For 8 crystals of space group P-6, the formation energy, density and lattice parameter a were calculated with LDA, using Quantum ESPRESSO. The results are given in the following table. Values of the mean atomic mass were taken from the chemical formula and did not come from the calculations. Calculations with LDA generally underestimate volumes slightly, and the densities they give are correspondingly a little high.

```
crystal      formation energy (eV/atom)  density (g/cm³)  a (Å)  mean atomic mass (u)
HfTa2N3                         −1.7337             14.1  5.211                  97.1
Ta2NbN3                         −1.5724             12.5  5.156                  82.8
Hf2Ru2AsP                       −0.9860             12.3  6.368                 110.8
Zr2Ru2AsP                       −1.0496              8.9  6.409                  81.7
Ti2Ru2AsP                       −0.9070              8.1  6.212                  67.3
Sc2Ru2AsP                       −1.1204              7.4  6.481                  66.3
Ti3Co3Si2Ge                     −0.8456              6.7  5.962                  49.9
Mg4AsBr4Cl                      −1.4304              3.3  7.543                  52.7
```

The lattice parameter a ranged from 5.156 Å for Ta2NbN3 to 7.543 Å for Mg4AsBr4Cl. Crystals with a higher density generally had a smaller lattice parameter a. A comparison of Zr2Ru2AsP and Ti3Co3Si2Ge gave a contrary result: Zr2Ru2AsP had a higher density (8.9 g/cm³, against 6.7 g/cm³ for Ti3Co3Si2Ge), but its lattice parameter a was larger (6.409 Å, against 5.962 Å). The series Ti2Ru2AsP 6.212 Å, Zr2Ru2AsP 6.409 Å, Hf2Ru2AsP 6.368 Å gave a lattice parameter a that did not vary monotonically down the group. The 5 crystals that contain arsenic had a mean lattice parameter a of 6.603 Å, against 5.443 Å for the others.